Calculations with SevenNet-0, run in SevenNet 0.13.0, provide the lattice parameter a, maximum zone-centre phonon frequency without LO shift and minimum optical phonon frequency of the 8 crystals of the WC type in the table below.

```
crystal	a (Å)	max. phonon at Γ, no LO shift (cm⁻¹)	min. optical phonon at Γ (cm⁻¹)
TaN	2.953	529	422.9
CoRh	2.653	260	110.5
CoCu	2.499	248	105.9
WP	3.261	241	221.4
NbNi	2.747	232	114.8
FePd	2.756	228	103.4
AgPd	2.869	185	63.6
RuW	2.790	174	67.8
```

We find no clear pattern between the lattice parameter a and the minimum optical phonon frequency in these crystals. The smallest lattice parameter a belongs to CoCu (2.499 Å), the largest lattice parameter a to WP (3.261 Å).